### Computed volume per atom and density for crystals of space group I4/mmm

The volume per atom and density in this table came from PET-OMAD-S calculations run in UPET 0.3.1, one for each of the 13 crystals of space group I4/mmm.

| crystal | volume per atom (Å³) | density (g/cm³) |
|---|---|---|
| Ti2NbN3 | 9.74 | 6.556 |
| YSc2BN4 | 11.27 | 4.525 |
| Nb4N3 | 11.67 | 8.405 |
| VSi2 | 12.51 | 4.738 |
| Cu2Au | 13.25 | 13.538 |
| KAu2BN2 | 14.85 | 8.791 |
| TaPd2 | 15.49 | 14.068 |
| Ti2Mo | 15.89 | 6.679 |
| Al4Ag3 | 16.25 | 6.299 |
| SrNi2Ge2 | 17.31 | 6.721 |
| SrGa2Cd2 | 22.69 | 6.614 |
| SnPb2Se3 | 27.76 | 7.676 |
| SrIn4 | 28.46 | 6.381 |

The highest density in the table belonged to TaPd2 (14.068 g/cm³), and the lowest density belonged to YSc2BN4 (4.525 g/cm³). Put side by side, volume per atom and density showed no clear relation for these crystals. For density we took the average atomic mass and divided it by the volume per atom. If the mass is in u and the volume in Å³, the factor 1.6605 brings it to g/cm³.